# Calculated elastic constant C13, volume per atom and density for crystals of the NiAs type

Here are the elastic constant C13, volume per atom and density I got for 10 crystals of the NiAs type. All values were calculated in VASP with r2SCAN.

```
crystal  C13 (GPa)  volume per atom (Å³)  density (g/cm³)
InAu         76.34                22.408           11.553
TaN         156.14                10.796           14.993
AuSi         80.67                17.915           10.430
TiAs        104.01                17.654            5.775
NiSe         91.81                15.189            7.525
PdTe         78.02                21.760            8.929
PdS         113.77                16.252            7.074
VN          201.08                 8.491            6.351
HfSe         90.14                19.097           11.193
AlAs         54.43                18.061            4.685
```

Of all the crystals in the table, VN came out with the highest elastic constant C13, 201.08 GPa, while AlAs came out with the lowest elastic constant C13, 54.43 GPa. There was a general tendency for a larger volume per atom to go with a lower elastic constant C13. This did not hold for PdTe compared with AlAs. With a larger volume per atom of 21.760 Å³ against 18.061 Å³, PdTe still had a higher elastic constant C13, 78.02 GPa against 54.43 GPa.